I calculated the work function and density of states near the Fermi level of 9 films that contain copper with r2SCAN, running GPAW, and set out the values in the table below. The atomic positions and cell shapes are those obtained by an earlier relaxation with PBE.

| crystal | crystal structure | film | work function (eV) | DOS within 0.2 eV of the Fermi level (states/eV per atom) |
|---|---|---|---|---|
| CuAg2Sn(010) | P2_1/m | 9.3 Å | 4.524 | 0.268 |
| Al2CuAg2(001) | – | 9 Å, Ag at the surface | 4.204 | 0.286 |
| CuAuSb(100) | – | 8 Å, Au at the surface | 4.644 | 0.306 |
| Al4CuPt(100) | I422 | 9.2 Å | 4.272 | 0.326 |
| GaCu3(0001) | P6_3/mmc | 8.5 Å | 4.806 | 0.335 |
| Al3Cu2(10-11) | P-3m1 | 8.8 Å | 4.256 | 0.370 |
| AlCu(11-20) | R-3m | 8.3 Å | 4.537 | 0.416 |
| Al5Ni3Cu2(110) | P4/mmm | 6.2 Å | 4.796 | 0.441 |
| CeCu2Ge2(100) | I4/mmm | 4.2 Å | 4.011 | 1.711 |

I have looked for a pattern linking density of states near the Fermi level and work function in these data and found none that is clear.